### Shear modulus, maximum zone-centre phonon frequency without LO shift and density computed for a set of crystals that contain barium

Below are the shear modulus, maximum zone-centre phonon frequency without LO shift and density of 12 crystals that contain barium. They were calculated with MACE, using MACE-MPA-0.

| crystal | shear modulus (GPa) | max. phonon at Γ, no LO shift (cm⁻¹) | density (g/cm³) |
|---|---|---|---|
| Ba2Mg (I4/mcm) | 4.3 | 129 | 3.282 |
| BaPO3 (P2_1/c) | 15.7 | 1023 | 3.935 |
| Ba3CaSb2O (P4/mmm) | 6.6 | 364 | 3.980 |
| BaCa2PbSe (P4/mmm) | 13.9 | 214 | 4.325 |
| BaCa2PbO (P4/mmm) | 27.5 | 230 | 5.336 |
| BaSrNb2O6 (Fm-3m) | 72.6 | 657 | 6.038 |
| Ba2CdO3 (Pnma) | 30.1 | 407 | 6.334 |
| Ba3HfTi2O9 (Cm) | 49.6 | 760 | 6.635 |
| ThBaTe4 (C2/m) | 12.1 | 160 | 6.753 |
| Ba2TaAsO6 (P4/mmm) | 65.0 | 650 | 7.104 |
| Ba3HfSn2O9 (P4/mmm) | 87.0 | 667 | 7.311 |
| BaCdPt (P-6m2) | 12.5 | 134 | 8.351 |

A higher shear modulus generally went together with a higher maximum zone-centre phonon frequency without LO shift. One exception was Ba2TaAsO6: its shear modulus was higher than that of BaPO3 (65.0 GPa against 15.7 GPa), yet its maximum zone-centre phonon frequency without LO shift was lower (650 cm⁻¹ against 1023 cm⁻¹). At 1023 cm⁻¹, BaPO3 showed the highest maximum zone-centre phonon frequency without LO shift of the table. Ba2Mg showed the lowest maximum zone-centre phonon frequency without LO shift, at 129 cm⁻¹.